**A table of shear modulus and maximum zone-centre phonon frequency without LO shift for crystals of space group P-3m1**

For 8 crystals of space group P-3m1, the table gives the shear modulus and maximum zone-centre phonon frequency without LO shift. These are calculated values, obtained with PET-MAD-S 1.6 in UPET 0.3.1.

| crystal | shear modulus (GPa) | max. phonon at Γ, no LO shift (cm⁻¹) |
|---|---|---|
| InAuPd2Sn2 | 9.2 | 175.0 |
| GeSn2S3 | 32.0 | 233.0 |
| SrCa2F6 | 39.0 | 386.2 |
| Nb3Mo3C2N4 | 159.7 | 584.8 |
| Cd6Te5Se | 25.6 | 132.1 |
| Ge2SnS3 | 34.2 | 232.9 |
| Ba3ZrSn2O9 | 102.5 | 776.7 |
| ZnSn2Te3 | 15.7 | 129.9 |

If you sort the crystals by shear modulus, the maximum zone-centre phonon frequency without LO shift mostly increases along with it, though a few crystals break the pattern. One exception is Nb3Mo3C2N4, with a shear modulus of 159.7 GPa and a maximum zone-centre phonon frequency without LO shift of 584.8 cm⁻¹, compared with Ba3ZrSn2O9, with a shear modulus of 102.5 GPa and a maximum zone-centre phonon frequency without LO shift of 776.7 cm⁻¹. Its shear modulus is higher, but its maximum zone-centre phonon frequency without LO shift is lower. In this table, Nb3Mo3C2N4 has the highest shear modulus, at 159.7 GPa, and InAuPd2Sn2 the lowest, at 9.2 GPa.